### Computed density, formation energy and volume per atom in crystals that contain carbon

I ran PET-OMat-S calculations in UPET 0.3.1 for 16 crystals that contain carbon, and the table gives the resulting density, formation energy and volume per atom. The mean atomic mass did not need a calculation and simply followed from the chemical formula.

```
crystal     structure  mean atomic mass (u)  density (g/cm³)  formation energy (eV/atom)  volume per atom (Å³)
Ta3NbC4          Pmm2                  85.5           12.191                       -0.21                 11.64
NbWC2          P4/mmm                  75.2           11.421                       -0.12                 10.93
ZrHf3CN          Amm2                 108.8           11.214                       -0.98                 16.11
Hf2VC3         P2_1/m                  74.0           10.829                       -0.75                 11.35
Hf2TiC3          Cmmm                  73.5           10.311                       -0.91                 11.83
WSiC2           P-4m2                  59.0            8.268                        0.40                 11.85
Nb2SnC       P6_3/mmc                  79.1            8.170                       -0.46                 16.08
ZrMo2CN2         Imm2                  53.9            8.060                       -0.63                 11.10
FeNi2C             Cc                  46.3            7.789                        0.07                  9.87
Zr2SnC       P6_3/mmc                  78.3            7.144                       -0.84                 18.20
ZrNbC2           R-3m                  52.0            7.104                       -0.75                 12.16
Ca2Hg2TeC         P-6                 103.5            7.022                        0.01                 24.47
Cr3NiC4          Pmmm                  32.8            6.463                        0.31                  8.44
TiNbC2           R-3m                  41.2            6.322                       -0.73                 10.82
V2CdC2           P4mm                  47.7            5.247                        0.12                 15.09
ZrHfSi8C10         Cm                  30.7            4.428                       -0.13                 11.52
```

There was a general tendency for a higher mean atomic mass to go with a larger volume per atom. One exception was NbWC2: its mean atomic mass was higher than that of V2CdC2 (75.2 u against 47.7 u), yet its volume per atom was smaller (10.93 Å³ against 15.09 Å³). The smallest volume per atom belonged to Cr3NiC4 (8.44 Å³) and the largest volume per atom to Ca2Hg2TeC (24.47 Å³).